### Crystals that contain antimony compared by minimum direct gap and effective hole mass

For 13 crystals that contain antimony the table gives minimum direct gap and effective hole mass, each value calculated at the r2SCAN level with GPAW 26.7.0. The starting point is a set of structures relaxed with PBE, a different method from the one behind these results.

\begin{tabular}{lrrr}
\hline
crystal & structure & minimum direct gap (eV) & hole mass (mₑ) \\
\hline
Al2Ga2Sb3As & Cm & 0.63 & 0.13 \\
Al2GaSb2As & P3m1 & 0.47 & 0.14 \\
AlGaSbAs & P3m1 & 0.61 & 0.15 \\
AlGaSbP & R3m & 0.73 & 0.16 \\
AlGaSbP & Pmm2 & 0.68 & 0.18 \\
Al4Sb3As & P-4m2 & 1.26 & 0.20 \\
Al3Sb2As & P3m1 & 0.76 & 0.21 \\
AlGaSbAs & Cm & 0.76 & 0.21 \\
Al8Sb3As5 & Cm & 1.13 & 0.24 \\
B3SbAsP & P3m1 & 1.60 & 0.25 \\
Al10SbAsP8 & Pm & 0.73 & 0.33 \\
Al4Sb2AsP & Pm & 1.08 & 0.33 \\
AlGaSbP & Cm & 0.85 & 0.73 \\
\hline
\end{tabular}

Looking across the table, a larger effective hole mass tends to come with a larger minimum direct gap. An exception is Al10SbAsP8: its effective hole mass is larger than that of Al4Sb3As (0.33 mₑ against 0.20 mₑ), yet its minimum direct gap is smaller (0.73 eV against 1.26 eV).

The 6 crystals that contain phosphorus have a mean effective hole mass of 0.33 mₑ, while the others average 0.18 mₑ. AlGaSbP (Cm) comes out with the largest effective hole mass in the table, 0.73 mₑ, while Al2Ga2Sb3As has the smallest, 0.13 mₑ. Calculations like these can't show whether every one of these crystals can be made, and some are known only on paper.